Table of density and band gap for crystals of space group R3

For 11 crystals of space group R3, the density and band gap listed here were obtained from calculations with PBEsol, carried out in VASP 6.6.1.

| crystal | density (g/cm³) | band gap (eV) |
|---|---|---|
| Co3Si4Ge | 6.3 | 0.000 |
| AlCuSn2O6 | 6.4 | 0.000 |
| AlBi3O6 | 8.9 | 2.175 |
| Sc3Al3WO12 | 5.0 | 3.373 |
| TiAlGa2O6 | 5.3 | 0.000 |
| Al2CoNiO6 | 5.1 | 0.000 |
| TiIn3O6 | 6.6 | 0.000 |
| TiGa3O6 | 5.8 | 0.000 |
| TiAl3O6 | 4.1 | 0.000 |
| CoNi3Si4 | 6.6 | 0.000 |
| Li4TaNb3O12 | 5.4 | 3.438 |

The density and the band gap do not appear to be related in any systematic way here. At the upper end of the range in density stands AlBi3O6, with 8.9 g/cm³. At the lower end stands TiAl3O6, with 4.1 g/cm³.